Calculated maximum zone-centre phonon frequency without LO shift, effective electron mass and refractive index for crystals of space group Imm2

The values in the table are computed ones: the maximum zone-centre phonon frequency without LO shift, effective electron mass and refractive index of 7 crystals of space group Imm2, from PBE runs in VASP 6.6.1.

```
crystal   max. phonon at Γ, no LO shift (cm⁻¹)  electron mass (mₑ)  long-wavelength refractive index
Mg4HgTe5                                259.82                 0.2                             2.590
AlGaInP3                                416.20                 0.1                             3.162
YScInN3                                 515.91                 0.4                             3.093
MgZn2O3                                 519.83                 0.2                             2.031
LuYGaN3                                 556.38                 0.3                             3.080
LaYAl2O6                                723.93                 0.8                             2.108
AlB2N3                                  927.57                 0.4                             2.186
```

There is a tendency in the table: a larger effective electron mass mostly comes with a higher maximum zone-centre phonon frequency without LO shift. Compare YScInN3 with LuYGaN3. Although YScInN3 has a larger effective electron mass (0.4 mₑ versus 0.3 mₑ), its maximum zone-centre phonon frequency without LO shift is lower (515.91 cm⁻¹ versus 556.38 cm⁻¹). Averaged over the 3 crystals that contain yttrium, the effective electron mass is 0.5 mₑ. For the remaining crystals the average is 0.2 mₑ. Among these crystals, AlGaInP3 has the smallest effective electron mass, 0.1 mₑ, while LaYAl2O6 has the largest effective electron mass, 0.8 mₑ.

Not all of these crystals need be possible to make. Calculations like these cannot settle that, and some of the structures exist only on paper.